# Crystals with the zinc-blende structure: lattice parameter a and density

Using VASP 6.6.1 and BLYP+D3, I worked out the lattice parameter a and density of 8 crystals with the zinc-blende structure. The results are gathered in the table. The mean atomic mass is not a result of the calculations. I read it off the formula.

\begin{tabular}{lrrr}
\hline
crystal & a (Å) & mean atomic mass (u) & density (g/cm³) \\
\hline
NdTe & 7.261 & 135.92 & 4.7 \\
HgS & 5.944 & 116.33 & 7.4 \\
InAs & 6.204 & 94.87 & 5.3 \\
HgSe & 6.202 & 139.78 & 7.8 \\
SiC & 4.392 & 20.05 & 3.1 \\
GaAs & 5.774 & 72.32 & 5.0 \\
CdTe & 6.568 & 120.00 & 5.6 \\
BeTe & 5.677 & 68.31 & 5.0 \\
\hline
\end{tabular}

I see a general tendency for the mean atomic mass to be higher when the lattice parameter a is larger. It is a tendency, not a law. The tendency does not hold for CdTe compared with HgSe. Although the lattice parameter a of CdTe is larger (6.568 Å against 6.202 Å), its mean atomic mass, 120.00 u, is lower than the 139.78 u of HgSe. The lattice parameters a range from 4.392 Å for SiC up to 7.261 Å for NdTe. The 3 crystals that contain tellurium average 6.502 Å in lattice parameter a. The remaining ones average 5.703 Å.